### Films that contain sulfur: electron affinity, ionisation energy and band gap

Calculations with LDA in CP2K 2026.2 provide the electron affinity, ionisation energy and band gap of 15 films that contain sulfur, which are given in the table below. All structures were first relaxed with r2SCAN, and the calculations were then performed on them.

```
crystal           crystal structure    film  electron affinity (eV)  ionisation energy (eV)  band gap (eV)
CdAg2SiS4(100)                I-42m  11.0 Å                     5.2                   6.224           1.03
CuInS2(110)                   I-42d   7.8 Å                     4.6                   5.294           0.69
CdBiS2Br(010)                  C2/m   8.0 Å                     4.6                   6.266           1.67
Cd2HgTe2S(010)                 Imm2   6.7 Å                     4.6                   5.342           0.75
ZnAsS(010)                     Pnma   7.4 Å                     4.5                   4.789           0.33
MnZnS2(11-20)                  P3m1   7.7 Å                     4.3                   5.008           0.74
MgS2(11-20)                    R-3m   9.8 Å                     4.2                   4.992           0.80
MgCdS2(11-20)                  P3m1   8.2 Å                     4.1                   6.448           2.32
CdPb4Te4S(11-20)                R3m   8.8 Å                     4.1                   5.000           0.90
Cd2SeS(11-20)                  P3m1   4.2 Å                     3.9                   6.204           2.26
CdPbSeS(11-20)                  R3m   4.0 Å                     3.7                   5.319           1.61
ZnS(11-20)                      R3m   7.6 Å                     3.7                   6.187           2.49
Na4ZnCdS4(001)                 I222  21.8 Å                     3.1                   4.924           1.86
La2SO2(10-11)                 P-3m1   6.2 Å                     2.0                   5.003           3.02
KCSN(010)                      Pbcm   6.6 Å                     2.0                   6.210           4.23
```

The band gap and the electron affinity tend to move in opposite directions: where the band gap is larger, the electron affinity is usually smaller. CdAg2SiS4(100) and ZnAsS(010) form an exception: with band gap values of 1.03 eV and 0.33 eV, the electron affinity of CdAg2SiS4(100) (5.2 eV) is larger than that of ZnAsS(010) (4.5 eV).